**Formation energy, band gap and volume per atom for a set of crystals that contain oxygen**

The following values of formation energy, band gap and volume per atom were calculated for 10 crystals that contain oxygen with PBE, using Quantum ESPRESSO.

```
crystal	structure	formation energy (eV/atom)	band gap (eV)	volume per atom (Å³)
HfO2	C2/m	-3.5041	4.94	14.834
Sr2TaBiO6	I4/m	-2.4940	2.76	15.119
Li2ZrAlBO6	R3m	-2.4691	3.09	13.304
TiV2WO8	Pm	-2.4197	0.00	10.667
ScTaPb2O6	Amm2	-2.3525	2.90	14.175
Ba2NaReO6	Fm-3m	-2.3096	2.00	14.805
V2O3	R-3m	-2.0193	0.00	18.888
LaCuO2	P3m1	-1.9354	0.00	17.021
IrWO4	P-42_1m	-1.3033	0.00	11.379
NaCu4S3O	P3m1	-0.3772	0.00	16.109
```

The band gap is mostly smaller where the formation energy is higher, though not in every case. Ba2NaReO6 and TiV2WO8 run against this tendency: Ba2NaReO6 has the higher formation energy (-2.3096 eV/atom against -2.4197 eV/atom), yet its band gap is larger (2.00 eV against 0.00 eV).